**Crystals that contain magnesium compared by shear modulus and elastic constant C33**

For 13 crystals that contain magnesium we have calculated the shear modulus and elastic constant C33 with PBEsol, using the unnamed plane-wave code, and the results are collected in the following table.

```
crystal              shear modulus (GPa)  C33 (GPa)
MgNiO3 (R-3)                       90.25        258
MgSn2Bi2 (R-3m)                    19.14         52
MgZr2N3Cl (P4/mmm)                 75.23        354
MgHgS2 (I-42d)                     16.72         74
LiMgSb (P4/nmm)                    26.47         71
MgHfO3 (R-3)                       77.33        230
Mg2HfTiO6 (P4/mmm)                 83.13        362
MgGa2GeN4 (I-4)                    93.69        252
MgCu2 (P6/mmm)                     41.00        123
Mg3Hg3Te4Se2 (P3m1)                13.13         64
MgHf2ZnO6 (R3)                     61.60        226
MgCdTe2 (P-3m1)                    14.00         90
Mg2Ni3N (R-3m)                     56.34        241
```

- The shear modulus ranges from 13.13 GPa for Mg3Hg3Te4Se2 up to 93.69 GPa for MgGa2GeN4.
- On the whole, crystals with a higher shear modulus also tend to have a higher elastic constant C33, although the trend is not without exceptions.
- The tendency does not hold for MgSn2Bi2 and MgCdTe2. With a higher shear modulus (19.14 GPa against 14.00 GPa), MgSn2Bi2 still has a lower elastic constant C33 (52 GPa against 90 GPa).
- We see the same kind of departure in MgGa2GeN4 and MgZr2N3Cl. Of the two, MgGa2GeN4 has the higher shear modulus, with 93.69 GPa against 75.23 GPa for MgZr2N3Cl, and yet the elastic constant C33 of MgGa2GeN4, 252 GPa, is lower than that of MgZr2N3Cl, 354 GPa.
- Averaging over the 4 crystals that contain oxygen, we obtain a shear modulus of 78.08 GPa, whereas the rest of the table gives 39.52 GPa.

These calculations do not show whether each crystal here can be made, and a few of them exist only on paper.